Band gaps of crystals that contain gallium

For 10 crystals that contain gallium, r2SCAN calculations in GPAW yield the band gaps shown in the table. These calculations use structures previously relaxed with PBEsol. We take the mean atomic mass from the formula. It is not a calculation result.

| crystal | structure | mean atomic mass (u) | band gap (eV) |
|---|---|---|---|
| Y2AlGaO6 | R-3 | 37 | 5.6 |
| GaAl3N4 | P3m1 | 26 | 4.0 |
| AlGa2N3 | I-4m2 | 35 | 3.1 |
| ZnGa4CdO8 | F-43m | 42 | 2.6 |
| YGa2InO6 | P-3m1 | 44 | 2.5 |
| Al4GaInAs6 | C222 | 62 | 1.7 |
| Sc2GaN3 | P-3m1 | 34 | 1.2 |
| GaInTe2 | I4/mcm | 110 | 0.0 |
| AlGaIn2SbAs3 | Cm | 84 | 0.0 |
| Ga2SbN | P3m1 | 69 | 0.0 |

The 3 crystals that contain oxygen have a mean band gap of 3.6 eV, the others 1.4 eV. In general, where the mean atomic mass is higher, the band gap is smaller. Compare ZnGa4CdO8 and Sc2GaN3. The mean atomic mass of ZnGa4CdO8 is higher, 42 u against 34 u, yet its band gap of 2.6 eV is larger than the 1.2 eV of Sc2GaN3.